The table lists the density and volume per atom of 11 crystals that contain oxygen. All values come from calculations with PBEsol+D3(BJ) in the unnamed plane-wave code.

| crystal | structure | density (g/cm³) | volume per atom (Å³) |
|---|---|---|---|
| CeO2 | fluorite | 7.4 | 12.9 |
| MgZn2O3 | P-3m1 | 6.0 | 9.4 |
| SrO | rock salt | 5.3 | 16.4 |
| CoO | rock salt | 6.5 | 9.6 |
| SnO | Pmn2_1 | 6.7 | 16.8 |
| CdO | rock salt | 8.4 | 12.6 |
| SnO | P4/nmm | 6.4 | 17.5 |
| TiO2 | P4_2/mnm | 4.3 | 10.2 |
| FeO | rock salt | 6.3 | 9.4 |
| CaO | rock salt | 3.5 | 13.2 |
| Ta2O5 | P2/m | 7.7 | 13.7 |

Of all entries, CdO has the highest density (8.4 g/cm³) and CaO the lowest density (3.5 g/cm³). Knowing the density of a crystal here says little about its volume per atom.

Density is mean atomic mass over volume per atom. When the mass is in u and the volume in Å³, a factor of 1.6605 turns the quotient into g/cm³. Compare CoO and SnO (P4/nmm). Their densities almost agree, 6.5 g/cm³ against 6.4 g/cm³, but their volumes per atom differ clearly, 9.6 Å³ against 17.5 Å³.